## Change in volume per atom and distance to the site's neighbours for point defects in crystals that contain molybdenum

I ran LDA calculations in CP2K 2026.2 for 13 point defects in crystals that contain molybdenum, and the table gives the resulting change in volume per atom and distance to the site's neighbours.

| crystal | crystal structure | defect | change in volume (%) | mean distance to neighbours (Å) |
|---|---|---|---|---|
| Mo2SeS3 | P3m1 | 16.7% Sb | 3.67 | 2.8589 |
| TiMoTe2S2 | P-6m2 | Br-doped, cell of 24 atoms | 2.33 | 2.6366 |
| VMo3Te6S2 | Pmm2 | 16.7% Bi | 0.60 | 2.8601 |
| Mo3Sb7 | Im-3m | 3.57% Sn | 0.08 | 2.9362 |
| Mo5Ge3 | I4/mcm | 8.33% As | 0.06 | 2.6097 |
| MoSeS | P3m1 | 8.33% As | -0.30 | 2.5115 |
| Mo4Se3S5 | P3m1 | 5% As | -0.37 | 2.5166 |
| Mo2Te3Se | Pmm2 | Br-doped, cell of 24 atoms | -0.82 | 2.5803 |
| Mo2TeSeS2 | P3m1 | N-doped, cell of 36 atoms | -0.99 | 1.9774 |
| TiMoTe3Se | P3m1 | 8.33% Cl | -1.84 | 2.4506 |
| MoS2 | P6_3/mmc | 25% P | -1.89 | 2.4208 |
| MoPI | P6_3mc | 25% Se | -2.49 | 2.5374 |
| Mo2Te3S | Cm | 8.33% P | -2.99 | 2.3982 |

There is a general tendency for the change in volume per atom to be larger in crystals whose distance to the site's neighbours is larger, with some departures. An exception is MoPI with 25% Se: its distance to the site's neighbours (2.5374 Å) is larger than that of N-doped Mo2TeSeS2 (1.9774 Å), yet its change in volume per atom (-2.49 %) is smaller than that of N-doped Mo2TeSeS2 (-0.99 %). Although the distance to the site's neighbours is almost identical for Mo2SeS3 with 16.7% Sb (2.8589 Å) and VMo3Te6S2 with 16.7% Bi (2.8601 Å), the change in volume per atom differs markedly: 3.67 % against 0.60 %. The largest distance to the site's neighbours in the table belongs to Mo3Sb7 with 3.57% Sn (2.9362 Å), and the smallest to N-doped Mo2TeSeS2 (1.9774 Å).